This table gives calculated values of the Fermi velocity and maximum atomic spin moment for 14 crystals that contain platinum. The calculations used PBE as implemented in CP2K.

```
crystal      structure  mean Fermi velocity (×10⁵ m/s)  max. spin moment of an atom (μB)
FePtSe2          P-3m1                             3.6                               3.0
CrPtSe2          P-3m1                             4.3                               3.6
Fe2PdPt         I4/mmm                             4.2                               3.2
Mn2Pt             Immm                             3.5                               4.0
MnGaNiPt         F-43m                             4.9                               4.0
FeNiPdPt          Pmmm                             3.5                               3.4
MnGaPt    half-Heusler                             4.0                               4.2
FePt2            P-3m1                             5.1                               3.2
Ni2Pt           I4/mmm                             2.9                               0.7
Fe2CoPt            R3m                             3.4                               2.9
Mn2PdPt         P4/mmm                             6.1                               4.3
MnAlPt2        Heusler                             6.7                               4.1
Ni2PdPt         I4/mmm                             2.7                               0.8
Fe2PdPt           Pmmm                             4.3                               3.1
```

Of the crystals in the table, Mn2PdPt has the largest maximum atomic spin moment at 4.3 μB, and Ni2Pt has the smallest, at 0.7 μB. The maximum atomic spin moment generally follows the Fermi velocity. A higher Fermi velocity usually comes with a larger maximum atomic spin moment, though not in every case. The trend does not hold everywhere. Compared with MnGaPt, FePt2 has a higher Fermi velocity (5.1 ×10⁵ m/s against 4.0 ×10⁵ m/s), but its maximum atomic spin moment is smaller (3.2 μB against 4.2 μB). Grouping the table shows a mean maximum atomic spin moment of 4.1 μB among the 5 crystals that contain manganese and of 2.7 μB among the remainder.